# Calculated gap between filled and empty levels and change in volume per atom of point defects in crystals that contain germanium

This report covers 8 point defects in crystals that contain germanium. Their gap between filled and empty levels and change in volume per atom were obtained from HSE06 calculations carried out in the unnamed plane-wave code and are given in the following table.

| crystal | crystal structure | defect | gap between filled and empty levels (eV) | change in volume (%) |
|---|---|---|---|---|
| Si6Ge3Sn | Imm2 | P-doped, cell of 30 atoms | 0.00 | -0.79 |
| BeCdGe2P4 | I-4 | Cu-doped, cell of 40 atoms | 0.00 | -1.91 |
| Cu2GeTeS2 | Imm2 | As-doped, cell of 30 atoms | 0.00 | 0.70 |
| Cu2GeSe2S | Cmc2_1 | P-doped, cell of 36 atoms | 0.00 | -0.21 |
| CdGeP2 | I-42d | Ta-doped, cell of 32 atoms | 0.69 | 0.99 |
| Zn2GeSnAs4 | I-4 | Pb-doped, cell of 40 atoms | 0.74 | 0.50 |
| MgGeO3 | R-3 | P-doped, cell of 40 atoms | 2.27 | 4.71 |
| GeS2 | I-42d | 3.12% Te | 3.05 | 1.68 |

Crystals with a larger change in volume per atom tend to have a larger gap between filled and empty levels as well, although the relation is not strict. One departure from the trend concerns As-doped Cu2GeTeS2 and Pb-doped Zn2GeSnAs4. With a change in volume per atom of 0.70 %, As-doped Cu2GeTeS2 lies above Pb-doped Zn2GeSnAs4 at 0.50 %, but its gap between filled and empty levels, 0.00 eV, is smaller than that of Pb-doped Zn2GeSnAs4, 0.74 eV.